For 8 point defects in crystals that contain tellurium, distance to the site's neighbours and change in volume per atom were computed with PBE+D3(BJ), using Quantum ESPRESSO 7.5, and are collected below.

| crystal | crystal structure | defect | mean distance to neighbours (Å) | change in volume (%) |
|---|---|---|---|---|
| GaIn3Te2Se2 | P3m1 | As-doped, cell of 32 atoms | 2.52 | -1.232 |
| In4Te2SeS | P3m1 | Br-doped, cell of 32 atoms | 2.87 | 1.496 |
| Ga3InTe4 | P3m1 | 25% P | 2.40 | -8.906 |
| HgTe | zinc blende | 25% Sb | 2.75 | -1.543 |
| Cd4TeSe3 | Cm | 25% Sb | 2.81 | -2.724 |
| Sb2TeSe2 | R-3m | Pb-doped, cell of 35 atoms | 3.10 | 0.409 |
| SbTe | P-3m1 | I-doped, cell of 36 atoms | 3.35 | 0.797 |
| Sn4Te2Se5S | P3m1 | 25% Bi | 3.00 | -0.002 |

As a rule, though with exceptions, the change in volume per atom is larger in crystals whose distance to the site's neighbours is larger. An exception is Cd4TeSe3 with 25% Sb against As-doped GaIn3Te2Se2. Its distance to the site's neighbours is larger (2.81 Å against 2.52 Å), yet its change in volume per atom is smaller (-2.724 % against -1.232 %). Also off the trend are Pb-doped Sb2TeSe2 and Br-doped In4Te2SeS. The distance to the site's neighbours of Pb-doped Sb2TeSe2 is larger (3.10 Å against 2.87 Å), while its change in volume per atom is smaller than that of Br-doped In4Te2SeS (0.409 % against 1.496 %). I-doped SbTe has the largest distance to the site's neighbours of the set, 3.35 Å, while the smallest distance to the site's neighbours is that of Ga3InTe4 with 25% P, 2.40 Å. Mean distance to the site's neighbours: 2.60 Å for the 3 crystals that contain indium, 3.00 Å for all others.